This section looks at 14 point defects in crystals that contain silicon. For each of them, the distance to the site's neighbours, density of states near the Fermi level and change in volume per atom were calculated with PBEsol, using VASP 6.6.1.

```
crystal       crystal structure                                           defect  mean distance to neighbours (Å)  DOS within 0.4 eV of the Fermi level (states/eV per atom)  change in volume (%)
Si2GeSnC2                 I-4m2                        P-doped, cell of 30 atoms                            1.853                                                      0.137                −3.285
MoSi2C3                    P3m1                                         6.25% In                            2.112                                                      0.307                 1.999
Si5Ge2C3                  I-4m2                                           20% In                            2.193                                                      0.159                 7.165
Si4Ge2SnC3                 P3m1                        P-doped, cell of 30 atoms                            2.223                                                      0.223                 4.263
Co2NiRuSi8               P4/mmm                       Zn-doped, cell of 24 atoms                            2.480                                                      0.287                 3.064
Si7C                       Amm2                       As-doped, cell of 32 atoms                            2.491                                                      0.124                 3.944
NiRuSi4                  P4/mmm                       Au-doped, cell of 24 atoms                            2.536                                                      0.261                 2.053
CoNiSi4                    Pmmn                       Ga-doped, cell of 24 atoms                            2.552                                                      0.229                 1.017
NiPdSi2                  Pmc2_1                                         12.5% Li                            2.599                                                      0.286                −0.473
ZrTiSi2                  Pmn2_1                                           25% Ge                            2.670                                                      0.370                 1.638
ZrTiPd2Si4                   Pm                                           25% Ge                            2.706                                                      0.444                 2.815
Ni4Pt4Si5Ge3                 Pm                                           25% Ga                            2.743                                                      0.343                 2.076
Ti3NbSi4                   Pmmm  16.7% Hf, +1% biaxial strain in the (001) plane                            2.826                                                      0.582                 1.060
HfTi2TaSi8                   Pm                       Pb-doped, cell of 24 atoms                            2.881                                                      0.360                 6.329
```

Pb-doped HfTi2TaSi8 has the largest distance to the site's neighbours in the table (2.881 Å), while the smallest distance to the site's neighbours belongs to P-doped Si2GeSnC2 (1.853 Å). As a rough trend, the distance to the site's neighbours is larger for crystals whose density of states near the Fermi level is higher. MoSi2C3 with 6.25% In departs from this tendency: its density of states near the Fermi level is higher than that of As-doped Si7C (0.307 states/eV per atom against 0.124 states/eV per atom), yet its distance to the site's neighbours is smaller (2.112 Å against 2.491 Å). If the table is split, the 5 crystals that contain carbon give a mean distance to the site's neighbours of 2.174 Å, and the remaining crystals give 2.666 Å.